**Crystals that contain vanadium, calculated mean nearest-neighbour distances**

Quantum ESPRESSO calculations with PBEsol give the mean nearest-neighbour distances listed here for 9 crystals that contain vanadium. Unlike the other columns, mean atomic mass needs no calculation beyond the formula.

```
crystal    structure  mean atomic mass (u)  mean nearest-neighbour distance (Å)
TaVSe2O2        Cmmm                  70.3                               2.1631
Na2VMn3O8       R-3m                  27.8                               1.9701
V2CuO6           P-1                  29.0                               1.7338
Ti3V2N5         R-3m                  31.6                               2.0687
V5SiB2        I4/mcm                  38.1                               2.1669
Ba2VGaO6       Fm-3m                  49.1                               2.0876
V2CO            R-3m                  32.5                               2.0312
Sr2TiVO6      P4/mmm                  37.0                               2.0765
V2N            P-31m                  38.6                               1.9703
```

The mean atomic mass and the mean nearest-neighbour distance tend to rise together: a higher mean atomic mass mostly comes with a larger mean nearest-neighbour distance. The trend fails for Ba2VGaO6 against V5SiB2. Mean atomic mass: 49.1 u and 38.1 u. Mean nearest-neighbour distance: 2.0876 Å and 2.1669 Å. So Ba2VGaO6 has the higher mean atomic mass, yet its mean nearest-neighbour distance is smaller. A further exception: V2N has a higher mean atomic mass than Ti3V2N5, 38.6 u against 31.6 u, but its mean nearest-neighbour distance is smaller, 1.9703 Å against 2.0687 Å. V5SiB2 has the largest mean nearest-neighbour distance in the table, 2.1669 Å, and V2CuO6 the smallest, 1.7338 Å.